**Films that contain selenium: work function, surface energy, density of states near the Fermi level and band gap**

The table below lists the work function, surface energy, density of states near the Fermi level and band gap of 12 films that contain selenium. I calculate all values with PBE in CP2K.

```
crystal,crystal structure,film,work function (eV),surface energy (J/m²),DOS within 0.2 eV of the Fermi level (states/eV per atom),band gap (eV)
AgSnSe2(11-20),R-3m,4.1 Å,5.124,0.278,0.641,0.000
Nb2Se3(010),P2_1/m,6.9 Å,4.854,0.740,0.456,0.000
PdTeSe(11-20),P3m1,9.8 Å,4.618,0.590,0.302,0.000
HfSnSe4(001),I4_1/a,13.7 Å,5.936,0.320,0.377,0.000
AgSe(110),zinc blende,10.5 Å,5.851,0.270,0.956,0.000
Ti3Se4(0001),P6_3/m,3.6 Å,4.685,0.411,0.853,0.000
CoPdSeO(11-20),R3m,7.9 Å,4.854,0.390,0.726,0.000
Ti2SeS(100),Imm2,10.0 Å,3.736,1.356,0.745,0.000
TiSe(001),Pnma,6.3 Å,4.051,0.781,0.953,0.000
CuSe2(010),Pnnm,15.6 Å,5.195,0.152,0.597,0.000
ZnNiSe2(11-20),R-3m,5.4 Å,4.694,0.566,0.717,0.000
PdSe2(111),Pa-3,11.0 Å,5.444,0.569,0.707,0.000
```

Of all the crystals here, Ti2SeS(100) comes out with the highest surface energy (1.356 J/m²), while CuSe2(010) has the lowest (0.152 J/m²). I see a tendency for the surface energy to be lower in crystals whose work function is larger.

Compare HfSnSe4(001) with CuSe2(010). The work function is 5.936 eV for HfSnSe4(001) and 5.195 eV for CuSe2(010). The surface energy is 0.320 J/m² and 0.152 J/m². So HfSnSe4(001) has the larger work function and yet the higher surface energy. The crystals that contain titanium (3 of them) have a mean surface energy of 0.849 J/m², the others one of 0.431 J/m².